The bulk modulus and mean nearest-neighbour distance of crystals of space group P-6m2

My calculations with PBEsol in VASP gave the bulk modulus and mean nearest-neighbour distance of the 6 crystals of space group P-6m2 shown in the table. The mean atomic mass follows from the formula of each crystal and was not obtained from the calculations.

| crystal | bulk modulus (GPa) | mean atomic mass (u) | mean nearest-neighbour distance (Å) |
|---|---|---|---|
| Mg7Cd | 40.55 | 35.3 | 3.1262 |
| Mg7Zn | 40.41 | 29.4 | 3.0672 |
| BaLiSb | 32.04 | 88.7 | 3.0394 |
| BaCuAs | 59.10 | 91.9 | 2.7643 |
| Ta2NbN3 | 355.99 | 82.8 | 2.2145 |
| W2Mo3N5 | 385.24 | 72.6 | 2.1608 |

- As far as I can see, the bulk modulus tends to be lower where the mean nearest-neighbour distance is larger, with some exceptions.
- I noticed at least one case that does not fit. With 3.1262 Å, the mean nearest-neighbour distance of Mg7Cd is larger than the 3.0394 Å of BaLiSb, but the bulk modulus of Mg7Cd is higher, at 40.55 GPa against 32.04 GPa.
- At the top of the range for mean nearest-neighbour distance is Mg7Cd with 3.1262 Å, and at the bottom is W2Mo3N5 with 2.1608 Å.